This table holds basal-plane Drude plasma energy and lattice parameter c of 7 crystals of the WC type, each computed with PBE using VASP 6.6.1.

| crystal | basal-plane Drude plasma energy (eV) | c (Å) |
|---|---|---|
| LiAg | 7.7 | 4.416 |
| AlCu | 6.4 | 4.084 |
| LiIr | 8.5 | 4.392 |
| LiRh | 8.5 | 4.354 |
| LiPd | 6.9 | 4.158 |
| RuRe | 7.2 | 4.366 |
| CoCu | 6.7 | 4.259 |

Averaged over the 4 crystals that contain lithium, the basal-plane Drude plasma energy is 7.9 eV, against 6.8 eV for the remaining ones. In most cases a higher basal-plane Drude plasma energy comes with a larger lattice parameter c. LiRh and LiAg run against this: LiRh has the higher basal-plane Drude plasma energy (8.5 eV against 7.7 eV), yet its lattice parameter c is smaller, 4.354 Å against 4.416 Å.